## Lattice parameter c and volume per atom of crystals of space group Pbcn

This table lists the lattice parameter c and volume per atom of 8 crystals of space group Pbcn. All values were calculated with MACE-MPA-0+D3(BJ) in MACE.

| crystal | c (Å) | volume per atom (Å³) |
|---|---|---|
| SnO2 | 5.2624 | 12.086 |
| LaSbO4 | 5.1521 | 15.074 |
| SnS2 | 6.3310 | 21.968 |
| Al2O3 | 4.9411 | 8.376 |
| TiO2 | 4.9029 | 10.362 |
| GeO2 | 4.8140 | 9.400 |
| In2O3 | 5.6608 | 12.581 |
| TaAlO4 | 4.7859 | 10.172 |

Of the crystals listed, SnS2 has the largest lattice parameter c (6.3310 Å) and TaAlO4 the smallest (4.7859 Å). Across the table, a larger volume per atom tends to go with a larger lattice parameter c. Compare TaAlO4 with Al2O3. Although TaAlO4 has the larger volume per atom (10.172 Å³, against 8.376 Å³), its lattice parameter c of 4.7859 Å is smaller than the 4.9411 Å of Al2O3.